VASP calculations with PBE give the effective hole mass, effective electron mass and density listed here for 9 crystals of space group Cm that contain arsenic.

```
crystal	hole mass (mₑ)	electron mass (mₑ)	density (g/cm³)
Al5Sb2As2P	0.3	0.365	3.653
Al3BAs4	0.2	0.128	3.861
Al3GaAs3N	0.2	0.116	4.136
Al3GaSbAs2P	0.2	0.112	3.854
Al3SbAs2	0.2	0.096	3.797
Ga4AsP3	0.2	0.083	4.303
ScGa2As3	0.2	0.067	4.430
Al2GaSbAs2	0.1	0.061	4.260
Al2Ga3Sb2As2P	0.3	0.046	4.487
```

Crystals with a higher density mostly have a smaller effective electron mass. The trend fails for Al3BAs4 against Al3SbAs2. Density: 3.861 g/cm³ and 3.797 g/cm³. Effective electron mass: 0.128 mₑ and 0.096 mₑ. So Al3BAs4 has the higher density, yet its effective electron mass is larger. Among the 6 crystals that contain gallium, the mean density is 4.245 g/cm³. Among the others it is 3.770 g/cm³.

These calculations do not show whether all of these crystals can be made. Some exist only on paper.